# Formation energy, minimum direct gap and mean nearest-neighbour distance of crystals that contain silicon

This page collects calculated formation energy, minimum direct gap and mean nearest-neighbour distance for 7 crystals that contain silicon. The calculations used r2SCAN in GPAW. The mean atomic mass is not a calculated result. It follows from the formula.

<table>
<tr><th>crystal</th><th>structure</th><th>formation energy (eV/atom)</th><th>minimum direct gap (eV)</th><th>mean nearest-neighbour distance (Å)</th><th>mean atomic mass (u)</th></tr>
<tr><td>Si5GeSn2</td><td>Cmm2</td><td>0.11</td><td>0.398</td><td>2.448</td><td>56.31</td></tr>
<tr><td>Zn2SiGeSb4</td><td>Pc</td><td>−0.03</td><td>0.460</td><td>2.601</td><td>89.81</td></tr>
<tr><td>Si3Ge5</td><td>P3m1</td><td>0.02</td><td>0.663</td><td>2.407</td><td>55.93</td></tr>
<tr><td>TaCoSi</td><td>half-Heusler</td><td>−0.62</td><td>1.914</td><td>2.425</td><td>89.32</td></tr>
<tr><td>CdMoSiO6</td><td>P312</td><td>−2.11</td><td>2.474</td><td>1.862</td><td>36.94</td></tr>
<tr><td>SiGeO4</td><td>P312</td><td>−2.28</td><td>5.026</td><td>1.649</td><td>27.45</td></tr>
<tr><td>YScSi2O7</td><td>C2</td><td>−3.44</td><td>5.537</td><td>1.731</td><td>27.46</td></tr>
</table>

The formation energy and the minimum direct gap tend to move in opposite directions. Si3Ge5 and Zn2SiGeSb4 go against this tendency. Si3Ge5 has the higher formation energy (0.02 eV/atom against −0.03 eV/atom), but its minimum direct gap is larger (0.663 eV against 0.460 eV). Of all entries, YScSi2O7 has the largest minimum direct gap, 5.537 eV. Si5GeSn2 has the smallest one, 0.398 eV. The mean minimum direct gap is 4.346 eV for the 3 crystals that contain oxygen. It is 0.859 eV for all other entries.